## Calculated effective electron mass and Poisson's ratio of crystals of space group P-3m1 that contain bromine

This table gives calculated effective electron mass and Poisson's ratio for 9 crystals of space group P-3m1 that contain bromine. The method is PBEsol, and the program is VASP 6.6.1.

| crystal | electron mass (mₑ) | Poisson's ratio |
|---|---|---|
| Sc3C2Br | 0.3 | 0.23 |
| Cs3Br2Cl | 0.3 | 0.26 |
| Cs3BrCl2 | 0.4 | 0.26 |
| Rb3BrCl2 | 0.4 | 0.28 |
| Cs2BrCl | 0.4 | 0.30 |
| Li2CuBr3 | 0.3 | 0.33 |
| KTlBr2 | 0.4 | 0.33 |
| Cs2MgCdBr6 | 0.4 | 0.38 |
| K2AgBr3 | 0.3 | 0.38 |

For these crystals, the Poisson's ratio and the effective electron mass appear unrelated. A mean Poisson's ratio of 0.28 holds for the 4 crystals that contain chlorine, against 0.33 for the rest.